## Sheets that contain bromine: layer spacing and effective electron mass

Here we have 8 sheets that contain bromine, and for each one the table lists the layer spacing and effective electron mass, which we calculated with PBE+D3(BJ) in GPAW.

```
crystal       form  layer spacing (Å)  electron mass (mₑ)
NbSe2Br2  2 layers              6.617                 1.8
ZrAsBr    3 layers              6.236                 1.4
AuBr      5 layers              6.219                 0.7
Bi2I3Br3  2 layers              6.797                 0.4
MoTe4Br   2 layers              6.455                 0.4
InBrO     2 layers              8.703                 0.3
In2PBr    2 layers             11.300                 0.3
Sb2IBrO2  2 layers              8.669                 0.2
```

A crystal with a larger effective electron mass here usually has a smaller layer spacing, though it isn't a strict rule. Against the trend, NbSe2Br2 has a larger effective electron mass than AuBr, 1.8 mₑ against 0.7 mₑ, and a layer spacing that is larger, 6.617 Å against 6.219 Å.